Calculated elastic constant C11, bulk modulus, shear modulus and band gap of crystals that contain magnesium

GPAW calculations with PBE+D3(BJ) gave the elastic constant C11, bulk modulus, shear modulus and band gap of the 12 crystals that contain magnesium in the table.

```
crystal,structure,C11 (GPa),bulk modulus (GPa),shear modulus (GPa),band gap (eV)
MgHgI4,P-4m2,30.30,13,5.3,1.80
MgTe,zinc blende,46.85,38,11.5,2.56
MgI2,R-3m,49.47,18,10.5,3.26
MgBr2,R-3m,61.23,20,11.4,4.42
Mg2AsBr,R3m,64.01,30,10.4,0.18
Mg2PI,R3m,65.02,29,10.3,1.17
Mg2PBr,R3m,69.52,32,11.3,0.47
MgCdPI,P3m1,69.66,27,7.0,0.46
CaMg2Bi2,P-3m1,74.81,40,24.9,0.68
Mg2PCl,R3m,77.06,35,11.6,0.31
CaMg2Sb2,P-3m1,86.16,45,28.9,0.75
MgSnO2,I4mm,108.69,67,23.1,1.89
```

Crystals with a higher elastic constant C11 tend to have a higher bulk modulus. Not every pair fits. Although the elastic constant C11 of MgCdPI is higher than that of MgTe (69.66 GPa, 46.85 GPa), its bulk modulus, 27 GPa, is lower than the 38 GPa of MgTe. Averaged over the 4 crystals that contain iodine, the elastic constant C11 is 53.61 GPa, against 73.54 GPa for the rest. MgSnO2 has the highest elastic constant C11 in the table (108.69 GPa), and MgHgI4 has the lowest elastic constant C11 (30.30 GPa).